Volume per atom and density of 8 crystals that contain silicon, from PET-OMat-S calculations in UPET 0.3.1. The mean atomic mass is not calculated but taken from the formula.

| crystal | structure | volume per atom (Å³) | mean atomic mass (u) | density (g/cm³) |
|---|---|---|---|---|
| ZrTi3Si8 | C222 | 14.8 | 38.3 | 4.288 |
| La2MgSiO6 | R-3 | 11.3 | 42.6 | 6.246 |
| Co2Ag2SiGe3 | Pm | 15.6 | 72.4 | 7.716 |
| SiGe2PbS5 | Cm | 23.0 | 60.1 | 4.331 |
| MoSi | WC type | 14.8 | 62.0 | 6.973 |
| Si4GeC3 | Pmm2 | 12.6 | 27.6 | 3.651 |
| Ti2CrSi6 | C222 | 13.3 | 35.1 | 4.373 |
| SiC | Pnnm | 11.0 | 20.0 | 3.033 |

SiGe2PbS5 has the largest volume per atom (23.0 Å³), and SiC has the smallest volume per atom (11.0 Å³). Mostly, a crystal with a higher mean atomic mass also has a larger volume per atom. For La2MgSiO6 the mean atomic mass is higher than for Ti2CrSi6 (42.6 u, 35.1 u), but the volume per atom is smaller (11.3 Å³, 13.3 Å³). 3 crystals contain germanium. Their mean volume per atom is 17.1 Å³, that of the others 13.0 Å³.